### Calculated ionisation energy and electron affinity of films that contain oxygen

The table lists ionisation energy and electron affinity for 10 films that contain oxygen. All values were calculated with PBEsol in GPAW 26.7.0.

| crystal | crystal structure | film | ionisation energy (eV) | electron affinity (eV) |
|---|---|---|---|---|
| Ca4P2O(100) | I4/mmm | 4.5 Å | 3.1 | 2.0 |
| SnPbOF2(100) | Pmmn | 8.0 Å | 5.9 | 3.3 |
| ZrHfO4(010) | Pmmn | 3.6 Å | 6.1 | 2.5 |
| Si5Se2O8(001) | – | 9 Å, Se at the surface | 6.2 | 3.6 |
| ScInO3(0001) | R-3 | 19.1 Å | 6.3 | 3.3 |
| GeTe2O6(010) | P2_1/c | 6.9 Å | 6.7 | 4.1 |
| Mg2SnO4(010) | Pbam | 9.8 Å | 6.7 | 3.6 |
| SiO2(101) | rutile | 11.3 Å | 7.0 | 3.2 |
| Hf3SiO8(010) | Cmmm | 9.9 Å | 7.1 | 5.0 |
| TiO2(001) | P2_1/c | 9.9 Å | 7.7 | 4.9 |

On the whole, electron affinity follows ionisation energy: where the ionisation energy is higher, the electron affinity tends to be larger. The trend does not hold for SiO2(101) and Si5Se2O8(001). Although the ionisation energy of SiO2(101) is higher (7.0 eV versus 6.2 eV), its electron affinity is smaller (3.2 eV versus 3.6 eV). The ionisation energy barely separates SiO2(101) (7.0 eV) from Hf3SiO8(010) (7.1 eV), whereas the electron affinity does: 3.2 eV against 5.0 eV.